## Table of band gap and electron affinity for films with (110) faces

Here we collect the band gap and electron affinity of 10 films with (110) faces. The values come from calculations with LDA, run in PySCF 2.15.1. Before these calculations, the structures were relaxed with a different method, PBE.

\begin{tabular}{lrrrr}
\hline
crystal & crystal structure & film & band gap (eV) & electron affinity (eV) \\
\hline
AlSb(110) & zinc blende & 13.2 Å & 0.704 & 4.308 \\
CdTe(110) & zinc blende & 9.4 Å & 1.374 & 4.105 \\
GaAs(110) & – & 10 Å, As at the surface & 0.779 & 4.230 \\
InAs(110) & zinc blende & 10.9 Å & 0.482 & 4.479 \\
BSb(110) & – & 8 Å, Sb at the surface & 0.333 & 4.732 \\
SnSeS(110) & Imma & 8.1 Å & 0.505 & 5.476 \\
CaSe(110) & rock salt & 6.3 Å & 0.920 & 3.212 \\
BAs(110) & zinc blende & 10.2 Å & 0.481 & 4.848 \\
BP(110) & zinc blende & 11.3 Å & 0.199 & 5.536 \\
AlP(110) & zinc blende & 11.7 Å & 1.245 & 4.821 \\
\hline
\end{tabular}

In most cases, a larger electron affinity comes with a smaller band gap. SnSeS(110) and BSb(110) go against this trend. SnSeS(110) has the larger electron affinity of the two, 5.476 eV against 4.732 eV. Yet its band gap is larger: 0.505 eV against 0.333 eV. Crystals that contain boron number 3. On average their band gap is 0.338 eV, against 0.858 eV for the others.